**Lattice parameter c, density, product of resistivity and mean free path and mean nearest-neighbour distance in crystals of space group Imma**

The table lists the lattice parameter c, density, product of resistivity and mean free path and mean nearest-neighbour distance of 10 crystals of space group Imma, all calculated with PBEsol in VASP.

| crystal | c (Å) | density (g/cm³) | resistivity × mean free path (×10⁻¹⁶ Ω m²) | mean nearest-neighbour distance (Å) |
|---|---|---|---|---|
| AlCuW | 6.75 | 11.465 | 21.68 | 2.5261 |
| AlCuMo | 6.76 | 7.746 | 17.37 | 2.5246 |
| TiAlCu | 6.88 | 5.382 | 12.50 | 2.5905 |
| TaAlCu | 6.90 | 10.599 | 15.46 | 2.5910 |
| VMoN | 7.82 | 8.085 | 14.26 | 1.9996 |
| TiMoN | 8.03 | 7.409 | 11.61 | 2.0239 |
| WMoN | 8.16 | 13.579 | 9.98 | 2.1047 |
| BaIn2 | 8.47 | 6.525 | 50.07 | 3.1437 |
| LaIn2 | 9.06 | 7.477 | 23.92 | 3.0630 |
| TiIn | 9.70 | 7.186 | 19.05 | 2.8282 |

BaIn2 has the largest product of resistivity and mean free path in the table, 50.07 ×10⁻¹⁶ Ω m², and WMoN has the smallest product of resistivity and mean free path, 9.98 ×10⁻¹⁶ Ω m². Where the product of resistivity and mean free path is larger, the mean nearest-neighbour distance tends to be larger too. The tendency fails for AlCuW against TaAlCu: the product of resistivity and mean free path of AlCuW is larger (21.68 ×10⁻¹⁶ Ω m² versus 15.46 ×10⁻¹⁶ Ω m²), and still its mean nearest-neighbour distance is smaller (2.5261 Å versus 2.5910 Å). The 3 crystals that contain indium have a mean product of resistivity and mean free path of 31.01 ×10⁻¹⁶ Ω m², while the others average 14.69 ×10⁻¹⁶ Ω m².